### Table of crystals of space group Pmm2 that contain selenium with their density and lattice parameter a

This covers 7 crystals of space group Pmm2 that contain selenium. The density and lattice parameter a in the table were all obtained from r2SCAN+rVV10 calculations in the unnamed code.

\begin{tabular}{lrr}
\hline
crystal & density (g/cm³) & a (Å) \\
\hline
HfTi2GeSe8 & 5.55 & 3.5968 \\
NbMoSe3S & 6.10 & 3.3628 \\
Nb2WMoSe6S2 & 6.68 & 3.3599 \\
TiTaMo2Se8 & 6.81 & 3.3760 \\
NbWSe3S & 7.26 & 3.3574 \\
ReMo3Se8 & 7.45 & 3.2870 \\
Pb6Te3Se2S & 8.06 & 4.4277 \\
\hline
\end{tabular}

The lattice parameter a ranges from 3.2870 Å for ReMo3Se8 up to 4.4277 Å for Pb6Te3Se2S. The density and the lattice parameter a don't appear to be related in any obvious way here. The mean lattice parameter a is 3.3464 Å among the 4 crystals that contain molybdenum and 3.7940 Å among the remaining ones.